Crystals of space group Fm-3m that contain sulfur compared by density and lattice parameter a

The table lists the density and lattice parameter a of 8 crystals of space group Fm-3m that contain sulfur, calculated with PBEsol in the unnamed code.

| crystal | density (g/cm³) | a (Å) |
|---|---|---|
| La2ZrFeS6 | 5.17 | 9.2549 |
| La2HfFeS6 | 5.94 | 9.2359 |
| Sr2VReS6 | 5.00 | 9.2956 |
| Ba2AlOsS6 | 5.43 | 9.4234 |
| La2VFeS6 | 5.12 | 9.0791 |
| La2TiFeS6 | 5.09 | 9.0812 |
| Sr2MgReS6 | 4.48 | 9.5017 |
| La2FeSnS6 | 5.16 | 9.3998 |

The lattice parameter a is largest for Sr2MgReS6 (9.5017 Å) and smallest for La2VFeS6 (9.0791 Å). A clear trend of the density with the lattice parameter a is not found for these crystals. Separating the 5 crystals that contain lanthanum from the others gives mean lattice parameters a of 9.2102 Å and 9.4069 Å, respectively.